Listed below are Poisson's ratio, Young's modulus and transverse speed of sound of 8 crystals of space group Amm2. Every value was calculated with SevenNet-l3i5 using SevenNet.

| crystal | Poisson's ratio | Young's modulus (GPa) | transverse speed of sound (km/s) |
|---|---|---|---|
| NiPd5Ge3 | 0.41 | 83 | 1.716 |
| ZnCd2HgS4 | 0.36 | 45 | 1.782 |
| NiPd3Pt2Si3 | 0.41 | 105 | 1.833 |
| Hf3NbO8 | 0.39 | 107 | 2.041 |
| Mn3Ni3Sn2 | 0.36 | 115 | 2.202 |
| BaZr2PbO6 | 0.28 | 161 | 3.047 |
| FeCoB2 | 0.35 | 256 | 3.634 |
| MnCoB2 | 0.34 | 294 | 3.918 |

Crystals with a higher Young's modulus mostly have a higher transverse speed of sound as well, though not without exceptions. Compare NiPd5Ge3 with ZnCd2HgS4: NiPd5Ge3 has the higher Young's modulus, 83 GPa against 45 GPa, and still its transverse speed of sound (1.716 km/s) is lower than that of ZnCd2HgS4 (1.782 km/s). At the top of the range, MnCoB2 reaches a transverse speed of sound of 3.918 km/s. At the bottom stands NiPd5Ge3 with 1.716 km/s. A mean transverse speed of sound of 1.917 km/s belongs to the 3 crystals that contain nickel. For the remaining crystals it is 2.884 km/s.

Calculations of this kind do not show whether all of these crystals can be made, and some of them exist only on paper.